We begin with a table of 8 point defects in crystals that contain oxygen and their maximum atomic spin moment and maximum gap near the Fermi level. The values come from calculations with DD-r2SCANH, carried out in the unnamed plane-wave code. Before these calculations, the structures had been relaxed with another method, r2SCAN.

| crystal | crystal structure | defect | max. spin moment of an atom (μB) | max. gap near the Fermi level (eV) |
|---|---|---|---|---|
| MgO2 | Pa-3 | Lu-doped, cell of 48 atoms | 0.09 | 5.884 |
| GaAgO2 | Pna2_1 | Zn-doped, cell of 32 atoms | 0.31 | 1.297 |
| SnO2 | rutile | 6.25% P | 0.54 | 2.528 |
| BiFeO3 | R3c | Ta-doped, cell of 30 atoms | 4.00 | 1.668 |
| MoO3 | P2_1/c | Si-doped, cell of 32 atoms | 0.79 | 2.455 |
| SrSc2O4 | Cmcm | Sc vacancy, cell of 41 atoms | 0.86 | 1.915 |
| Ag3SeNO3 | R3c | Br-doped, cell of 32 atoms | 0.28 | 1.511 |
| BaNiO2 | Cmcm | Cu-doped, cell of 32 atoms | 0.67 | 3.091 |

Among the crystals in the table, Lu-doped MgO2 has the largest maximum gap near the Fermi level (5.884 eV), and Zn-doped GaAgO2 has the smallest maximum gap near the Fermi level (1.297 eV). Knowing the maximum gap near the Fermi level of a crystal here tells us little about its maximum atomic spin moment.